This table gives the maximum atomic spin moment and maximum gap near the Fermi level of 16 point defects in crystals that contain sulfur. The values are results of calculations with HSE03 in VASP. The geometries were not relaxed with the same method. They had been relaxed with r2SCAN in advance.

```
crystal      crystal structure                                               defect  max. spin moment of an atom (μB)  max. gap near the Fermi level (eV)
Mg2BeSeS2                 P3m1                         Be vacancy, cell of 23 atoms                             0.396                               2.627
Cd3Hg3Se4S2               P3m1           Hg vacancy (site 2 of 3), cell of 35 atoms                             0.000                               0.543
LuScB2S6                   R-3                           Pb-doped, cell of 40 atoms                             0.114                               1.961
MoS2                         –                                       7.14% I, sheet                             0.353                               1.373
MgCdSeS                   P3m1                         Cd vacancy, cell of 35 atoms                             0.301                               1.895
Mg2SeS                     R3m  Mg vacancy (next to 3 S and 1 Se), cell of 31 atoms                             0.386                               2.445
CrCuS2                     R3m                     H interstitial, cell of 29 atoms                             3.106                               0.418
Sb2S3                        –    Sb vacancy (3-fold site), sheet, cell of 29 atoms                             0.194                               0.924
SnPS3                       Pc      S-on-P antisite (site 2 of 2), cell of 40 atoms                             0.360                               1.194
Cu2WS4                       –                                        25% As, sheet                             0.248                               1.002
ZrSn2S6                      –                                       8.33% P, sheet                             0.305                               1.028
Mg3HgSe2S2                P3m1                                             12.5% As                             0.312                               1.327
NaYbS2                    R-3m                         Yb vacancy, cell of 27 atoms                             0.278                               2.739
Mg2Zn2Se3S                P3m1                            P-doped, cell of 32 atoms                             0.279                               2.293
Cd6TeSe2S3                  Cm           Cd vacancy (site 6 of 6), cell of 35 atoms                             0.234                               1.225
ZnHgSeS                   P3m1                           Cu-doped, cell of 36 atoms                             0.261                               0.618
```

The maximum gap near the Fermi level spans a range from 0.418 eV for the H interstitial in CrCuS2 to 2.739 eV for the Yb vacancy in NaYbS2. In this table, the maximum gap near the Fermi level and the maximum atomic spin moment show no clear relation. Consider the 5 crystals that contain magnesium. Their mean maximum gap near the Fermi level is 2.117 eV. The remaining crystals average 1.184 eV.